# Distance to the site's neighbours and change in volume per atom of point defects in crystals that contain barium

Table 1 lists the distance to the site's neighbours and change in volume per atom of 10 point defects in crystals that contain barium, calculated at the MACE-MPA-0 level with MACE 0.3.16.

<table>
<tr><th>crystal</th><th>crystal structure</th><th>defect</th><th>mean distance to neighbours (Å)</th><th>change in volume (%)</th></tr>
<tr><td>Ba10Al10InBi</td><td>Pmm2</td><td>10% Y</td><td>3.941</td><td>-1.62</td></tr>
<tr><td>Ba2MgGa7</td><td>P-4m2</td><td>25% La</td><td>3.507</td><td>-2.85</td></tr>
<tr><td>BaPt5</td><td>P6/mmm</td><td>10% Ag</td><td>2.768</td><td>1.10</td></tr>
<tr><td>BaPtSb</td><td>P-6m2</td><td>Cu-doped, cell of 24 atoms</td><td>2.624</td><td>-0.38</td></tr>
<tr><td>BaCo2As2</td><td>I4/mmm</td><td>10% Zn</td><td>2.493</td><td>0.98</td></tr>
<tr><td>BaPt</td><td>NiAs type</td><td>12.5% Al</td><td>2.457</td><td>1.85</td></tr>
<tr><td>BaSr2Ti3O9</td><td>P-3m1</td><td>Cl-doped, cell of 30 atoms</td><td>2.417</td><td>4.13</td></tr>
<tr><td>BaZrO3</td><td>cubic perovskite</td><td>4.17% P</td><td>2.396</td><td>2.81</td></tr>
<tr><td>BaReO3</td><td>cubic perovskite</td><td>P-doped, cell of 40 atoms</td><td>2.132</td><td>2.78</td></tr>
<tr><td>BaEuTi2O6</td><td>P4/mmm</td><td>16.7% N</td><td>1.944</td><td>1.23</td></tr>
</table>

Across the table, change in volume per atom and distance to the site's neighbours broadly move in opposite directions. For Cl-doped BaSr2Ti3O9 and BaEuTi2O6 with 16.7% N, the trend does not hold: the change in volume per atom is 4.13 % for Cl-doped BaSr2Ti3O9 and 1.23 % for BaEuTi2O6 with 16.7% N, whereas the distance to the site's neighbours is 2.417 Å and 1.944 Å, respectively, so the distance to the site's neighbours of Cl-doped BaSr2Ti3O9 is larger. Averaged over the 4 crystals that contain oxygen, the distance to the site's neighbours is 2.222 Å. The remaining ones average 2.965 Å. Among the crystals listed, the largest distance to the site's neighbours is found for Ba10Al10InBi with 10% Y, at 3.941 Å, while BaEuTi2O6 with 16.7% N has the smallest, at 1.944 Å.